The Poisson's ratio, Debye temperature and Young's modulus shown below were not measured but calculated, with PET-OMat-S in UPET, for 6 crystals of space group Pmm2 that contain nitrogen.

```
crystal,Poisson's ratio,elastic Debye temperature (K),Young's modulus (GPa)
WMoN2,0.33,503.2,355
In4SbP2N,0.29,255.3,71
ZrNb3N4,0.28,655.0,394
W3Mo5N8,0.27,638.5,516
TaVCN,0.25,641.8,466
TiTa2NbN4,0.22,660.5,517
```

The Poisson's ratio and the Young's modulus generally move in opposite directions here: where the Poisson's ratio is higher, the Young's modulus is usually lower. An exception can be found in WMoN2 and In4SbP2N. With 0.33, WMoN2 has a higher Poisson's ratio than In4SbP2N with 0.29, yet its Young's modulus (355 GPa) is higher than the Young's modulus of In4SbP2N (71 GPa).